Density of states near the Fermi level and work function in a set of films with (001) faces

For 20 films with (001) faces, the density of states near the Fermi level and work function were obtained from PBE calculations carried out with VASP, and the results are collected in the following table. The underlying structures are those obtained from an earlier relaxation with PBEsol.

| crystal | crystal structure | film | DOS within 0.2 eV of the Fermi level (states/eV per atom) | work function (eV) |
|---|---|---|---|---|
| Nb(001) | bcc | 4.9 Å | 0.93 | 3.7 |
| BaNi2As2(001) | C2/m | 3.9 Å | 0.55 | 4.4 |
| ZrB12(001) | Fm-3m | 11.1 Å | 0.17 | 5.2 |
| Ti2Zn(001) | I4/mmm | 10.7 Å | 1.36 | 4.0 |
| MnAu2(001) | I4/mmm | 4.3 Å | 0.43 | 4.7 |
| AlMoB(001) | Cmcm | 7.7 Å | 0.50 | 4.4 |
| YNi(001) | Pnma | 10.8 Å | 0.64 | 3.1 |
| TiB(001) | Pnma | 9.1 Å | 0.73 | 3.7 |
| PtIr3(001) | Pmmn | 10.9 Å | 1.21 | 4.9 |
| FeCo2(001) | I4/mmm | 21.3 Å | 1.01 | 4.6 |
| CoCu(001) | P2/m | 22.3 Å | 0.94 | 4.9 |
| AlW2(001) | Fmmm | 13.1 Å | 0.83 | 5.5 |
| Zr3CN2(001) | I4/mmm | 13.8 Å | 0.27 | 2.4 |
| WMo2(001) | Fmmm | 6.7 Å | 0.94 | 4.6 |
| Co(001) | fcc | 8.7 Å | 1.16 | 4.6 |
| CoNiSi2(001) | P2_1 | 8.8 Å | 0.50 | 4.7 |
| PtRu2(001) | Immm | 8.2 Å | 1.60 | 4.3 |
| Li9Al4(001) | C2/m | 15.5 Å | 0.27 | 2.9 |
| Rh(001) | fcc | 3.8 Å | 2.25 | 5.2 |
| FeF2(001) | rutile | 4.2 Å | 0.71 | 4.2 |

No clear relation between the work function and the density of states near the Fermi level appears in this table.